Calculated minimum optical phonon frequency, maximum zone-centre phonon frequency without LO shift and mean nearest-neighbour distance for crystals that contain phosphorus

We calculated minimum optical phonon frequency, maximum zone-centre phonon frequency without LO shift and mean nearest-neighbour distance for 18 crystals that contain phosphorus with PBEsol, using the unnamed plane-wave code. The table gives the results. Mean atomic masses are taken from the formulas, not from the calculations.

| crystal | structure | min. optical phonon at Γ (cm⁻¹) | max. phonon at Γ, no LO shift (cm⁻¹) | mean atomic mass (u) | mean nearest-neighbour distance (Å) |
|---|---|---|---|---|---|
| Ba2Ag2AsP | P-6m2 | 68.7 | 207.42 | 99 | 2.86 |
| Sr2ZnBiP | P2_1/m | 38.4 | 363.14 | 96 | 2.62 |
| W2P3 | P-6m2 | 112.0 | 549.28 | 92 | 2.32 |
| In3As2P | Imm2 | 51.5 | 305.91 | 88 | 2.58 |
| In4BSb2P3 | Cm | −117.1 | 633.43 | 81 | 2.39 |
| Nb6As5P | P-62m | 133.2 | 346.95 | 80 | 2.58 |
| Ga8As7P | P3m1 | 30.3 | 358.90 | 70 | 2.43 |
| CdCuP | P6_3/mmc | −48.8 | 306.21 | 69 | 2.48 |
| MoP | P6_3/mmc | 122.5 | 457.93 | 63 | 2.44 |
| SrCuP | P6_3/mmc | 97.7 | 275.44 | 61 | 2.61 |
| Al2In4P3N3 | Cm | 57.7 | 519.49 | 54 | 2.17 |
| AlGa2InP4 | Amm2 | 61.2 | 413.29 | 51 | 2.38 |
| Ta2NbPO10 | Pmm2 | −531.3 | 970.32 | 46 | 1.80 |
| NiP | Cmcm | 81.8 | 310.77 | 45 | 2.26 |
| AlGa4P2N3 | R3m | 61.8 | 706.20 | 41 | 2.03 |
| RbPF6 | R-3 | 26.6 | 792.35 | 29 | 1.80 |
| NaMgP | P6_3mc | 60.9 | 364.22 | 26 | 2.64 |
| CaLiP | P-62m | 149.9 | 399.18 | 26 | 2.74 |

Where the mean nearest-neighbour distance is larger, the maximum zone-centre phonon frequency without LO shift is mostly lower. Against this tendency, CaLiP has a larger mean nearest-neighbour distance than CdCuP (2.74 Å against 2.48 Å) and still a higher maximum zone-centre phonon frequency without LO shift (399.18 cm⁻¹ against 306.21 cm⁻¹). The mean nearest-neighbour distance is larger for MoP (2.44 Å) than for NiP (2.26 Å), but the maximum zone-centre phonon frequency without LO shift is higher for MoP (457.93 cm⁻¹) than for NiP (310.77 cm⁻¹), so this pair is another exception.

The phonon frequencies below include negative values for imaginary modes. These indicate that the structure is not stable in this form.